Point defects in crystals that contain selenium: calculated distance to the site's neighbours and change in volume per atom

Using the unnamed code at the PBEsol level, we calculated the distance to the site's neighbours and change in volume per atom of 9 point defects in crystals that contain selenium. The results are tabulated below.

```
crystal     crystal structure                      defect  mean distance to neighbours (Å)  change in volume (%)
HgSe              zinc blende                     3.7% Al                             2.45                -0.282
Pb2SeS                   R-3m  Sb-doped, cell of 28 atoms                             2.85                -0.812
Cu3AsSe4                I-42m   I-doped, cell of 32 atoms                             2.71                 1.821
Pb3SeS2                   P-1  Br-doped, cell of 36 atoms                             3.18                 1.220
Zn3Al2Se6                  R3  Sn-doped, cell of 44 atoms                             2.71                 1.091
Cs2SeBr6                Fm-3m  Ca-doped, cell of 36 atoms                             3.61                -2.158
BeCd5Se3S3               P3m1   P-doped, cell of 48 atoms                             2.47                -0.065
VSeO4                  P2_1/c                    3.12% Cl                             2.36                -0.010
In2Ag2Se3S                 C2  Ge-doped, cell of 32 atoms                             2.49                -0.635
```

At 1.821 %, the change in volume per atom of I-doped Cu3AsSe4 is the largest in the set. At the other end, Ca-doped Cs2SeBr6 has a change in volume per atom of -2.158 %. No clear trend links the change in volume per atom to the distance to the site's neighbours across this set.